Listed below are 8 crystals of three elements together with their band gaps. These quantities were computed with PBEsol, and the calculations were run in the unnamed code. Of the quantities listed, the mean atomic mass alone is taken from the formula and not from the calculations.

```
crystal,structure,mean atomic mass (u),band gap (eV)
SrClF,P4/nmm,47.4,5.7
NaH2N,Fddd,9.8,1.9
Al2NiO4,Imma,25.2,0.9
Ni2SiO4,spinel,29.9,0.8
AlWB,Cmcm,73.9,0.0
Y3Te2Se,P-3m1,100.1,0.0
MoRuP,Pnma,76.0,0.0
LaReN3,cubic perovskite,73.4,0.0
```

In general, the band gap tends to be smaller where the mean atomic mass is higher. A counterexample is provided by SrClF and Al2NiO4. With a mean atomic mass of 47.4 u, SrClF exceeds the 25.2 u of Al2NiO4 in this respect, yet its band gap is larger: 5.7 eV, as opposed to 0.9 eV for Al2NiO4.